The table covers 9 crystals of space group R-3m. Its columns give the mean nearest-neighbour distance and minimum direct gap, computed with PBE in GPAW.

| crystal | mean nearest-neighbour distance (Å) | minimum direct gap (eV) |
|---|---|---|
| InP | 2.413 | 0.5 |
| Ag2BrCl | 2.846 | 0.7 |
| RbLuS2 | 2.875 | 3.1 |
| CuScO2 | 1.924 | 2.3 |
| SrMgI4 | 3.030 | 2.2 |
| CsBiO2 | 2.628 | 1.5 |
| ZrHfO4 | 2.206 | 3.6 |
| KLuS2 | 2.836 | 3.2 |
| CsLuS2 | 2.920 | 2.8 |

ZrHfO4 has the largest minimum direct gap in the table, at 3.6 eV. InP has the smallest minimum direct gap, at 0.5 eV. Sorting by minimum direct gap does not sort by mean nearest-neighbour distance. In this set they seem unrelated. Look at this series, where one element moves down a group: KLuS2 3.2 eV, RbLuS2 3.1 eV, CsLuS2 2.8 eV. The minimum direct gap falls at every step.